### Densities of states near the Fermi level of crystals of space group R3m

The calculations cover 6 crystals of space group R3m. They were run with vdW-DF in SIESTA. The table collects the resulting densities of states near the Fermi level. These calculations use structures that were relaxed with PBE+D3(BJ). Unlike the other columns, the mean atomic mass is not computed. It is taken from the formula.

```
crystal   mean atomic mass (u)  DOS within 0.2 eV of the Fermi level (states/eV per atom)
ScCuAsCl                    55                                                        0.9
TaWS4                       82                                                        0.4
NbSeS                       68                                                        0.9
HfWS4                       82                                                        0.1
ReWS4                       83                                                        0.7
SiPbAs2                     96                                                        0.1
```

Look at the mean atomic mass and the density of states near the Fermi level side by side. Where the mean atomic mass is higher, the density of states near the Fermi level is mostly lower. Compare ReWS4 with HfWS4. The mean atomic mass of ReWS4 is higher, 83 u against 82 u. But the density of states near the Fermi level of ReWS4 is higher, 0.7 states/eV per atom against 0.1 states/eV per atom. HfWS4 and ReWS4 are a useful pair. They share nearly the same mean atomic mass (82 u and 83 u). Yet their density of states near the Fermi level is clearly different (0.1 states/eV per atom and 0.7 states/eV per atom).